**Mean nearest-neighbour distance and formation energy of crystals that contain oxygen**

Calculated with PBE+D3(BJ) in VASP 6.6.1, the mean nearest-neighbour distance and formation energy of 16 crystals that contain oxygen are summarized in the following table. Only the mean atomic mass is derived from the formula, not from the calculations.

| crystal | structure | mean nearest-neighbour distance (Å) | mean atomic mass (u) | formation energy (eV/atom) |
|---|---|---|---|---|
| VBiSe2O2 | P-6m2 | 2.50 | 74.98 | −0.679 |
| Sb2S2O | P4/nmm | 2.42 | 64.73 | −0.691 |
| Zn3CdO4 | P4mm | 2.05 | 46.57 | −0.932 |
| TeO2 | Pbca | 1.94 | 53.20 | −1.098 |
| PbO | Pbcm | 2.26 | 111.60 | −1.146 |
| Zn2SO4 | P2/c | 1.67 | 32.40 | −1.193 |
| As2O3 | P2_1/c | 1.82 | 39.57 | −1.207 |
| Li3AuH4O4 | Cm | 1.32 | 23.82 | −1.296 |
| BaSnSO2 | P4/mmm | 2.38 | 64.02 | −1.732 |
| CrMoO6 | Pm | 1.67 | 30.49 | −1.773 |
| VWMo2SO7 | Cm | 2.04 | 47.56 | −1.797 |
| BeSO4 | F-43m | 1.49 | 17.51 | −1.806 |
| Mg3ZnO4 | P4mm | 1.99 | 25.29 | −2.011 |
| HfSiGe2O8 | Pmm2 | 1.84 | 39.99 | −2.151 |
| Ca3AsPO7 | I4mm | 1.98 | 28.18 | −2.223 |
| Sc2CO5 | Imm2 | 1.64 | 22.74 | −2.497 |

- There is a clear tendency for the formation energy to be higher in crystals whose mean atomic mass is higher.
- One departure from this trend involves HfSiGe2O8 and Li3AuH4O4: although the mean atomic mass of HfSiGe2O8 is higher (39.99 u versus 23.82 u), its formation energy, −2.151 eV/atom, is lower than that of Li3AuH4O4, −1.296 eV/atom.
- A further exception is VWMo2SO7 compared with Zn2SO4: its mean atomic mass is higher (47.56 u against 32.40 u), yet its formation energy is lower (−1.797 eV/atom against −1.193 eV/atom).
- At −0.679 eV/atom, the formation energy of VBiSe2O2 is the highest in the table. That of Sc2CO5, −2.497 eV/atom, is the lowest.
- Sb2S2O and BaSnSO2 have nearly the same mean atomic mass (64.73 u and 64.02 u) but clearly different formation energies (−0.691 eV/atom and −1.732 eV/atom).